For 10 crystals that contain tantalum we ran PBEsol calculations in FLEUR MaX-R8.1. The table shows the resulting densities of states near the Fermi level. The crystal structures had been relaxed with r2SCAN before these calculations. The mean atomic mass column is not computed by the method. It is fixed by the formula of each crystal.

| crystal | structure | mean atomic mass (u) | DOS within 0.2 eV of the Fermi level (states/eV per atom) |
|---|---|---|---|
| TaPt5 | C2/m | 192.7 | 0.68 |
| Ta3Ir | Pm-3n | 183.8 | 0.44 |
| Ta3Sn | Pm-3n | 165.4 | 1.22 |
| Ta3Rh | Pm-3n | 161.4 | 0.51 |
| TaRuW | Amm2 | 155.3 | 0.83 |
| Ta2Ni | I4/mcm | 140.2 | 1.00 |
| TaWMoP3 | Amm2 | 92.3 | 0.43 |
| Ta3NbC4 | Cmmm | 85.5 | 0.33 |
| TaNb2C3 | Cm | 67.1 | 0.83 |
| TiTa2V2C5 | I4/mmm | 57.2 | 0.49 |

Sorting by density of states near the Fermi level does not bring any clear order into mean atomic mass for this set.